## Calculated defect formation energy and gap between filled and empty levels for point defects in crystals that contain germanium

This table collects calculated defect formation energy and gap between filled and empty levels for 10 point defects in crystals that contain germanium. The method throughout is PBEsol, and the program is VASP.

| crystal | crystal structure | defect | defect formation energy (eV) | gap between filled and empty levels (eV) |
|---|---|---|---|---|
| GeO2 | I-42d | He interstitial, cell of 25 atoms | 0.258 | 3.83 |
| SiGe4SnN8 | C2/m | Si-on-Ge antisite (6-fold site), cell of 28 atoms | -2.261 | 1.48 |
| Si5Ge3 | Cm | Ge-on-Si antisite (site 1 of 5), cell of 32 atoms | -0.021 | 0.45 |
| SiGe | Imm2 | Si-on-Ge antisite (site 5 of 5), cell of 30 atoms | 0.034 | 0.36 |
| ZrHfGe2O8 | I-4 | Ge vacancy (site 2 of 2), cell of 23 atoms | 11.301 | 0.18 |
| Si4Ge7Sn | P3m1 | Si vacancy (site 4 of 4), cell of 35 atoms | 2.305 | 0.00 |
| Mg2SiGeO6 | R3 | Ge vacancy, cell of 39 atoms | 10.766 | 0.00 |
| SiGe3 | R3m | Ge interstitial, cell of 29 atoms | 3.333 | 0.00 |
| Si3Ge5 | P3m1 | H interstitial, cell of 33 atoms | 1.296 | 0.00 |
| Si3Ge | Pmm2 | Si vacancy (site 3 of 3), +1% biaxial strain in the (100) plane, cell of 31 atoms | 3.288 | 0.00 |

The defect formation energy and the gap between filled and empty levels tend to run in opposite directions here. Where the defect formation energy is higher, the gap between filled and empty levels is mostly smaller. One exception is the Ge vacancy in ZrHfGe2O8. Its defect formation energy is higher than that of the Si vacancy in Si4Ge7Sn (11.301 eV against 2.305 eV), yet its gap between filled and empty levels is larger (0.18 eV against 0.00 eV). Another case that does not follow the tendency involves the He interstitial in GeO2 and the Ge-on-Si antisite in Si5Ge3. With 0.258 eV, the defect formation energy of the He interstitial in GeO2 is higher than the -0.021 eV of the Ge-on-Si antisite in Si5Ge3, while the gap between filled and empty levels of the He interstitial in GeO2 is larger, 3.83 eV against 0.45 eV.